Calculated density of states near the Fermi level and work function for films that contain hafnium

Listed here are 19 films that contain hafnium together with their density of states near the Fermi level and work function, which were obtained from PBEsol calculations in SIESTA 5.4.2.

| crystal | crystal structure | film | DOS within 0.2 eV of the Fermi level (states/eV per atom) | work function (eV) |
|---|---|---|---|---|
| HfN(001) | rock salt | 11.2 Å | 0.3 | 2.08 |
| Hf6C5(110) | C2/m | 14.0 Å | 0.4 | 2.36 |
| Hf4Ta6C5(11-20) | – | 8 Å, Hf at the surface | 0.8 | 2.70 |
| ZrHfCO(11-20) | R3m | 9.7 Å | 0.3 | 2.77 |
| ZrHfC2(11-20) | R-3m | 6.6 Å | 0.2 | 2.88 |
| Hf2TiN3(001) | Immm | 18.7 Å | 0.5 | 2.94 |
| Zr2HfTiN2(010) | Amm2 | 3.8 Å | 0.9 | 3.00 |
| HfTiN(010) | Cmmm | 15.0 Å | 0.7 | 3.09 |
| Hf2Ge(101) | I4/mcm | 6.2 Å | 0.9 | 3.22 |
| HfTiSi4(001) | – | 9 Å, Hf at the surface | 0.6 | 3.40 |
| ZrHfSi2(010) | P2_1/m | 5.6 Å | 0.4 | 3.59 |
| HfNi(001) | Cmcm | 10.0 Å | 0.8 | 3.69 |
| Hf2Nb(11-20) | – | 10 Å, Nb at the surface | 1.7 | 3.70 |
| ZrHf2C3(001) | – | 14 Å, Zr at the surface | 0.1 | 3.84 |
| Sc3Hf2B5C5(11-20) | – | 7 Å, Hf at the surface | 0.3 | 3.86 |
| HfC(001) | – | 14 Å, Hf at the surface | 0.1 | 4.01 |
| Hf3Ti2Ta4(100) | – | 7 Å, Ta at the surface | 1.5 | 4.13 |
| Hf3Ti2Nb4(100) | – | 7 Å, Nb at the surface | 1.5 | 4.20 |
| HfAlRu2(110) | – | 9 Å, Al at the surface | 0.6 | 4.48 |

Across the table, the work function ranges from 2.08 eV for HfN(001) to 4.48 eV for HfAlRu2(110). Here the density of states near the Fermi level and the work function appear to be largely unrelated.